Using SIESTA with BLYP, I obtained band gap and maximum atomic spin moment for 6 crystals with the spinel structure. These are listed in the table. The crystal structures were relaxed beforehand with PBEsol. I derived the mean atomic mass from each formula. It is not a calculated result.

```json
[
  {"crystal": "Cr2CdTe4", "band gap (eV)": 0.000, "mean atomic mass (u)": 104, "max. spin moment of an atom (μB)": 3.24},
  {"crystal": "Cr2CdSe4", "band gap (eV)": 0.413, "mean atomic mass (u)": 76, "max. spin moment of an atom (μB)": 3.12},
  {"crystal": "Cr2CdS4", "band gap (eV)": 0.323, "mean atomic mass (u)": 49, "max. spin moment of an atom (μB)": 3.00},
  {"crystal": "MgCr2O4", "band gap (eV)": 0.957, "mean atomic mass (u)": 27, "max. spin moment of an atom (μB)": 2.77},
  {"crystal": "Cr2NiO4", "band gap (eV)": 0.000, "mean atomic mass (u)": 32, "max. spin moment of an atom (μB)": 2.63},
  {"crystal": "CdNi2O4", "band gap (eV)": 0.000, "mean atomic mass (u)": 42, "max. spin moment of an atom (μB)": 0.77}
]
```

The mean atomic mass and the maximum atomic spin moment tend to rise together: a higher mean atomic mass usually comes with a larger maximum atomic spin moment. An exception is CdNi2O4: its mean atomic mass (42 u) is higher than that of MgCr2O4 (27 u), yet its maximum atomic spin moment (0.77 μB) is smaller than that of MgCr2O4 (2.77 μB). Down the group, the maximum atomic spin moment grows from one member to the next: Cr2CdS4 3.00 μB, Cr2CdSe4 3.12 μB, Cr2CdTe4 3.24 μB. I find the largest maximum atomic spin moment for Cr2CdTe4 (3.24 μB) and the smallest for CdNi2O4 (0.77 μB). I keep in mind that BLYP usually gives band gaps smaller than those measured.